We calculate the maximum zone-centre phonon frequency without LO shift and volume per atom of 8 crystals of three elements with revTPSS, using VASP 6.6.1, and collect the values in the table below.

```
crystal         structure  max. phonon at Γ, no LO shift (cm⁻¹)  volume per atom (Å³)
SnSiO4               Cmmm                                836.36                10.093
InB3P4              P-43m                                640.54                14.790
BaSnO3   cubic perovskite                                609.90                14.325
BaPbO3   cubic perovskite                                591.81                16.214
SrTiO3   cubic perovskite                                557.81                12.136
In2AsP              P-4m2                                290.61                27.203
Ga2SbAs             P-4m2                                229.91                25.755
Lu4Bi3P             Pm-3m                                163.39                27.133
```

The table shows a general tendency for the maximum zone-centre phonon frequency without LO shift to decrease as the volume per atom increases, although not in every case. An exception is InB3P4: its volume per atom of 14.790 Å³ is larger than that of SrTiO3 (12.136 Å³), while its maximum zone-centre phonon frequency without LO shift of 640.54 cm⁻¹ is higher than that of SrTiO3 (557.81 cm⁻¹). The maximum zone-centre phonon frequency without LO shift is highest for SnSiO4, at 836.36 cm⁻¹, and lowest for Lu4Bi3P, at 163.39 cm⁻¹. The 4 crystals that contain oxygen have a mean maximum zone-centre phonon frequency without LO shift of 648.97 cm⁻¹, the others a mean of 331.11 cm⁻¹.